For each of 10 crystals that contain gallium, the table gives shear modulus, elastic constant C13, elastic constant C12 and Debye temperature. These are MACE-MPA-0 results obtained with MACE 0.3.16.

\begin{tabular}{lrrrr}
\hline
crystal & shear modulus (GPa) & C13 (GPa) & C12 (GPa) & elastic Debye temperature (K) \\
\hline
VGaO3 (R3c) & 68 & 126.17 & 176.80 & 543.5 \\
GdGaO3 (R3c) & 60 & 70.92 & 147.37 & 404.0 \\
YAlGaInO6 (R3) & 76 & 74.23 & 140.92 & 531.2 \\
Ga3AlN4 (R-3m) & 122 & 85.55 & 127.69 & 681.9 \\
GaInBi2O6 (R3) & 42 & 95.56 & 123.80 & 313.3 \\
Mg2Ga3InO8 (R-3m) & 70 & 88.19 & 107.55 & 542.3 \\
GaFe3Co4 (P4/mmm) & 106 & 163.05 & 77.21 & 518.8 \\
MgGa6Pd (P4/mmm) & 7 & 56.20 & 46.45 & 139.0 \\
Ca2GaAgTe4 (I-42m) & 6 & 27.48 & 26.15 & 118.9 \\
GaIn2SbAs2 (I-4m2) & 21 & 41.15 & 23.41 & 213.8 \\
\hline
\end{tabular}

Crystals with a higher elastic constant C12 mostly have a higher Debye temperature as well. GdGaO3 and Mg2Ga3InO8 depart from this. The elastic constant C12 of GdGaO3 is higher (147.37 GPa against 107.55 GPa), but its Debye temperature is lower (404.0 K against 542.3 K). The highest elastic constant C12 belongs to VGaO3, at 176.80 GPa. The lowest belongs to GaIn2SbAs2, at 23.41 GPa.